Here we report calculated volume per atom and formation energy for 10 crystals that contain titanium. All values come from r2SCAN+rVV10 calculations run in VASP.

\begin{tabular}{lrrr}
\hline
crystal & structure & volume per atom (Å³) & formation energy (eV/atom) \\
\hline
LiTiO3 & P4mm & 11.5 & -2.47 \\
TiTaAl2 & P4/mmm & 16.2 & -0.36 \\
TiCu4Pt & F-43m & 12.6 & -0.30 \\
HfTiS4 & P3m1 & 21.1 & -1.71 \\
Ba2TiPbO6 & P4mm & 14.3 & -2.77 \\
BaTiO3 & cubic perovskite & 12.8 & -3.53 \\
Ti2AlN & P6\_3/mmc & 13.0 & -1.34 \\
HfTiNb2C2N2 & P3m1 & 10.9 & -1.26 \\
Ti2MoSe6 & C2/m & 21.3 & -1.01 \\
Ti3Ru & Cmcm & 15.5 & -0.39 \\
\hline
\end{tabular}

At the top end of the volume per atom values sits Ti2MoSe6 with 21.3 Å³. At the bottom end is HfTiNb2C2N2 with 10.9 Å³. The volume per atom and the formation energy do not appear to be related in any systematic way here.